Table of density of states near the Fermi level, work function and mean nearest-neighbour distance for films with (110) faces

This table gives calculated values of the density of states near the Fermi level, work function and mean nearest-neighbour distance for 12 films with (110) faces, obtained with PW91 in SIESTA.

```
crystal         crystal structure                    film  DOS within 0.2 eV of the Fermi level (states/eV per atom)  work function (eV)  mean nearest-neighbour distance (Å)
AgAu(110)                  P4/mmm                  12.3 Å                                                       0.30                 4.4                                2.907
Cu(110)                       fcc                  10.1 Å                                                       0.31                 4.2                                2.516
Fe2Ni5Ru3(110)                  –  9 Å, Fe at the surface                                                       1.28                 4.0                                2.500
NiRu(110)                       –  9 Å, Ru at the surface                                                       1.65                 4.5                                2.527
Au(110)                       bcc                  11.7 Å                                                       0.30                 5.1                                2.865
Co2NiIr(110)                 Pmmm                   8.4 Å                                                       1.52                 4.9                                2.486
Al2Ni5Ru3(110)                  –  9 Å, Al at the surface                                                       1.05                 4.2                                2.551
ScAg(110)               CsCl type                  12.2 Å                                                       1.04                 3.1                                2.909
Ni5Ru3W2(110)                   –   9 Å, W at the surface                                                       1.30                 4.2                                2.533
TiW4(110)                    C2/m                   8.4 Å                                                       0.85                 4.0                                2.603
ZrNi(110)                    Cmcm                   6.3 Å                                                       0.94                 2.3                                2.567
Ti2CN(110)                 P4/mmm                   8.5 Å                                                       0.27                 3.4                                2.083
```

Here the density of states near the Fermi level and the mean nearest-neighbour distance do not vary together in any recognizable way. NiRu(110) has the highest density of states near the Fermi level in the table (1.65 states/eV per atom). The lowest density of states near the Fermi level is found for Ti2CN(110) (0.27 states/eV per atom).